## Mean nearest-neighbour distance and surface energy of films with (100) faces

Listed below are the mean nearest-neighbour distance and surface energy of 10 films with (100) faces. All values were calculated with MACE-MPA-0 using MACE.

```
crystal         crystal structure    film  mean nearest-neighbour distance (Å)  surface energy (J/m²)
TaSi2BiO8(100)              I-4m2   3.4 Å                                1.734                    0.7
ZnSiN2(100)                Pna2_1  13.1 Å                                1.792                    1.9
CoB(100)                     Pnma  10.2 Å                                1.950                    2.6
FeMoP(100)                   Pnma   8.8 Å                                2.308                    2.7
ThAgPO(100)                P4/nmm   4.0 Å                                2.352                    1.0
Ga6AsP5(100)                   C2  17.6 Å                                2.373                    0.7
ZrNiSi2(100)               Pmn2_1   5.8 Å                                2.433                    1.6
WSiGe(100)                   Cmmm   9.2 Å                                2.592                    1.5
IrRu2(100)                   Immm   8.1 Å                                2.604                    2.9
AgAu5(100)                   C2/m   7.2 Å                                2.935                    0.6
```

The largest mean nearest-neighbour distance in the table is found for AgAu5(100) (2.935 Å), the smallest for TaSi2BiO8(100) (1.734 Å). The surface energy and the mean nearest-neighbour distance do not appear to be related in any clear way here.